# Calculated band gaps, crystals of space group I-4

We calculate band gaps for 7 crystals of space group I-4 with PBE, running CP2K, and list the results below. Before these calculations, another method, r2SCAN, relaxes the crystal structures. The column of mean atomic mass comes from the chemical formula alone.

| crystal | band gap (eV) | mean atomic mass (u) |
|---|---|---|
| HfTiV4H8 | 0.00 | 31.3 |
| Ca2WTeO8 | 3.21 | 43.3 |
| Zr2HfTiO8 | 3.43 | 44.7 |
| Hf2NbAlO8 | 3.04 | 50.4 |
| Sr2WTeO8 | 3.31 | 51.2 |
| Ba2WTeO8 | 3.43 | 59.5 |
| LaHf2TaO8 | 4.01 | 67.1 |

The table shows the mean atomic mass mostly following the band gap: larger band gap, higher mean atomic mass. Compare Zr2HfTiO8 with Sr2WTeO8: the band gap of Zr2HfTiO8 is larger (3.43 eV against 3.31 eV), and still its mean atomic mass is lower, at 44.7 u against 51.2 u.

The band gap climbs steadily down the group: Ca2WTeO8 3.21 eV, Sr2WTeO8 3.31 eV, Ba2WTeO8 3.43 eV. Only one element differs between neighbours. The band gap spans from 0.00 eV for HfTiV4H8 to 4.01 eV for LaHf2TaO8.

Some of these crystals exist only on paper, and calculations like these do not show which of them can be made.